Here 9 point defects in crystals that contain tellurium are set out with their change in volume per atom, density of states near the Fermi level and substitution energy. None of these figures is measured: each was computed with r2SCAN+D3(BJ) in VASP 6.6.1.

```
crystal	crystal structure	defect	change in volume (%)	DOS within 0.4 eV of the Fermi level (states/eV per atom)	substitution energy (eV)
TiPtTe2Se2	P-3m1	Bi-doped, cell of 24 atoms	6.12	0.5	2.168
Pt3TeSe5	P3m1	Bi-doped, cell of 36 atoms	2.72	0.2	1.086
ZrSnTe4	P-3m1	Bi-doped, cell of 24 atoms	1.27	0.4	0.450
TiSnTe2S2	P3m1	Cl-doped, cell of 24 atoms	0.13	0.4	-0.040
PtTe	R-3m	Br-doped, cell of 28 atoms	-0.16	0.4	0.337
Hf4TeSe7	P3m1	Cl-doped, cell of 36 atoms	-0.57	0.2	-0.306
PtTeS	P-3m1	Sb-doped, cell of 24 atoms	-0.69	0.4	0.090
HfTiTe2Se2	Pm	Cl-doped, cell of 24 atoms	-0.96	0.4	-1.389
Pt3Te2Se2S2	P3m1	As-doped, cell of 36 atoms	-1.22	0.2	0.200
```

As a general tendency, where the change in volume per atom is larger, the substitution energy is higher too. Compare Cl-doped Hf4TeSe7 with As-doped Pt3Te2Se2S2. The change in volume per atom of Cl-doped Hf4TeSe7 is larger (-0.57 % against -1.22 %), while its substitution energy is lower (-0.306 eV against 0.200 eV).

If we group together the 5 crystals that contain platinum, their substitution energies average 0.776 eV. The other crystals average -0.321 eV. No crystal in the table exceeds the substitution energy of Bi-doped TiPtTe2Se2, which is 2.168 eV, and none falls below that of Cl-doped HfTiTe2Se2, which is -1.389 eV.

The defects considered carry no charge, and the energies assume that atoms are exchanged with the pure elements.